Table of point defects in crystals that contain bismuth with their computed maximum shift of a host atom and defect formation energy

Let's start with the table. It holds the maximum shift of a host atom and defect formation energy of 15 point defects in crystals that contain bismuth, all computed with PBE+D3(BJ) in VASP.

| crystal | crystal structure | defect | max. shift of a host atom (Å) | defect formation energy (eV) |
|---|---|---|---|---|
| BiSeI | Pnma | Bi vacancy, cell of 23 atoms | 1.661 | 2.8 |
| Bi4Te3 | R-3m | N interstitial, cell of 29 atoms | 0.632 | 2.5 |
| Bi3SbTe5S | Pm | Bi vacancy (site 2 of 3), cell of 29 atoms | 0.368 | 1.9 |
| BiSb3Te3Se3 | R3m | Se vacancy (site 3 of 3), cell of 29 atoms | 0.538 | 1.9 |
| Bi6TeSe5 | P3m1 | Se vacancy (site 5 of 5), cell of 35 atoms | 0.138 | 1.8 |
| BiSbTe2S | R3m | Sb-on-S antisite, cell of 35 atoms | 0.155 | 1.7 |
| Bi5SbTe6 | P3m1 | Te vacancy (site 2 of 6), cell of 35 atoms | 0.198 | 1.6 |
| InBi2SbTe6 | R3m | Te-on-Bi antisite (site 1 of 2), cell of 30 atoms | 0.083 | 1.0 |
| BiSbTe3 | R-3m | Te-on-Sb antisite, cell of 30 atoms | 0.107 | 0.8 |
| NaBi3 | P6_3/mmc | Bi vacancy, cell of 23 atoms | 0.282 | 0.6 |
| Bi2SbTe3 | P3m1 | Sb-on-Bi antisite (site 2 of 4), cell of 36 atoms | 0.058 | 0.3 |
| Bi3Sb3Te8Se | Cm | Se-on-Te antisite (site 1 of 8), cell of 30 atoms | 0.061 | -0.2 |
| Bi3SbTe5Se | Cm | Se-on-Te antisite (site 2 of 5), cell of 30 atoms | 0.109 | -0.2 |
| Bi2Sb2Te3Se3 | C2/m | Bi-on-Sb antisite, cell of 30 atoms | 0.087 | -0.3 |
| BiSb3Te4Se2 | R3m | Bi-on-Sb antisite (site 2 of 3), cell of 30 atoms | 0.074 | -0.3 |

Roughly speaking, the crystals that have the higher defect formation energy are also the ones with the larger maximum shift of a host atom, though there are exceptions. The Sb-on-Bi antisite in Bi2SbTe3 and the Bi-on-Sb antisite in Bi2Sb2Te3Se3 go against the trend. The Sb-on-Bi antisite in Bi2SbTe3 has the higher defect formation energy of the two (0.3 eV versus -0.3 eV), but its maximum shift of a host atom of 0.058 Å is smaller than the 0.087 Å we get for the Bi-on-Sb antisite in Bi2Sb2Te3Se3. The 11 crystals that contain antimony have a mean maximum shift of a host atom of 0.167 Å. For the rest, the mean is 0.678 Å. Of all the crystals here, the Bi vacancy in BiSeI has the largest maximum shift of a host atom, at 1.661 Å, and the Sb-on-Bi antisite in Bi2SbTe3 has the smallest, at 0.058 Å.